Crystals that contain tungsten compared by mean nearest-neighbour distances

For 7 crystals that contain tungsten, we calculated the mean nearest-neighbour distances with OFR2 in VASP, and the results are listed in the table. The mean atomic mass in the table is not a calculated result. It follows directly from the chemical formula.

| crystal | structure | mean nearest-neighbour distance (Å) | mean atomic mass (u) |
|---|---|---|---|
| WMoN2 | Pmm2 | 2.169 | 77 |
| ZrNb2WN4 | P3m1 | 2.178 | 65 |
| WAs2 | C2/m | 2.541 | 111 |
| V2FeW | Heusler | 2.557 | 85 |
| Ti2W | Cmcm | 2.599 | 93 |
| Ta2RuW | Heusler | 2.752 | 162 |
| Ta2IrW | Heusler | 2.762 | 184 |

If we sort the table by mean nearest-neighbour distance, Ta2IrW comes out on top with 2.762 Å and WMoN2 at the bottom with 2.169 Å. You will see that mean atomic mass and mean nearest-neighbour distance tend to rise together: where the mean atomic mass is higher, the mean nearest-neighbour distance is mostly larger as well. WMoN2 and ZrNb2WN4 run against this: WMoN2 has the higher mean atomic mass (77 u against 65 u), yet its mean nearest-neighbour distance is smaller (2.169 Å against 2.178 Å).